# Crystals that contain tellurium: densities of states near the Fermi level

We ran r2SCAN calculations in the unnamed code for 11 crystals that contain tellurium. The table shows the resulting densities of states near the Fermi level. Structure relaxation was a separate step. It used another method, PBEsol. The mean atomic mass is not a calculated result. It follows from the formula.

| crystal | structure | DOS within 0.2 eV of the Fermi level (states/eV per atom) | mean atomic mass (u) |
|---|---|---|---|
| SrMnTeO | Cmcm | 0.262 | 71.5 |
| ScZn2Te3H | P-6m2 | 0.106 | 79.9 |
| SnPbTeO2 | I4mm | 0.269 | 97.1 |
| YTe | WC type | 1.285 | 108.3 |
| GaIn3Te4 | P-1 | 0.415 | 115.6 |
| Ag4Te3 | R-3m | 0.544 | 116.3 |
| AlAuTe2 | P3m1 | 0.218 | 119.8 |
| PtTeSe | Cm | 0.336 | 133.9 |
| Ta2NbTe6 | C2/m | 0.364 | 135.6 |
| Hg2TeS | Pmmn | 0.394 | 140.2 |
| InPb4Te5 | I4/mmm | 0.143 | 158.2 |

Of all crystals in the table, YTe has the highest density of states near the Fermi level (1.285 states/eV per atom). ScZn2Te3H has the lowest density of states near the Fermi level (0.106 states/eV per atom). We find no clear link between density of states near the Fermi level and mean atomic mass in this data. Keep in mind that some of these crystals exist only on paper. Calculations like these cannot tell whether all of them can be made.